The maximum shift of a host atom and outward shift of the neighbours shown for these 11 point defects in crystals that contain hafnium are calculated values, obtained with PBE in VASP.

| crystal | crystal structure | defect | max. shift of a host atom (Å) | mean outward shift of neighbours (Å) |
|---|---|---|---|---|
| ZrHfC2 | P4/mmm | Hf vacancy, cell of 31 atoms | 0.116 | 0.111 |
| ZrHf3O8 | P-4m2 | Zr vacancy, cell of 47 atoms | 0.173 | 0.107 |
| Hf2SnC | P6_3/mmc | Hf vacancy, cell of 31 atoms | 0.100 | 0.100 |
| ZrHfPtS6 | – | Hf-on-Pt antisite, sheet, cell of 36 atoms | 0.109 | 0.098 |
| ZrHfAl4C5 | R3m | Hf-on-Al antisite (site 2 of 4), cell of 33 atoms | 0.142 | 0.092 |
| Hf4AlN3 | P6_3/mmc | Hf-on-Al antisite, cell of 48 atoms | 0.084 | 0.038 |
| Hf3TiN4 | Pmm2 | N vacancy (next to 5 Hf and 1 Ti), cell of 31 atoms | 0.081 | 0.037 |
| HfSn3O8 | P2/m | Hf-on-Sn antisite (site 2 of 2), cell of 24 atoms | 0.016 | -0.002 |
| Hf | hcp | Hf vacancy, cell of 35 atoms | 0.032 | -0.012 |
| HfPtSi | Pnma | Pt vacancy, cell of 23 atoms | 0.132 | -0.045 |
| Hf2NiPtGe2 | P-4m2 | Ni vacancy, cell of 23 atoms | 0.176 | -0.066 |

Across the table, maximum shifts of a host atom run from 0.016 Å for the Hf-on-Sn antisite in HfSn3O8 to 0.176 Å for the Ni vacancy in Hf2NiPtGe2. Knowing the maximum shift of a host atom of a crystal here says little about its outward shift of the neighbours. The Zr vacancy in ZrHf3O8 and the Ni vacancy in Hf2NiPtGe2 have nearly the same maximum shift of a host atom, 0.173 Å and 0.176 Å, yet their outward shifts of the neighbours differ clearly: 0.107 Å against -0.066 Å.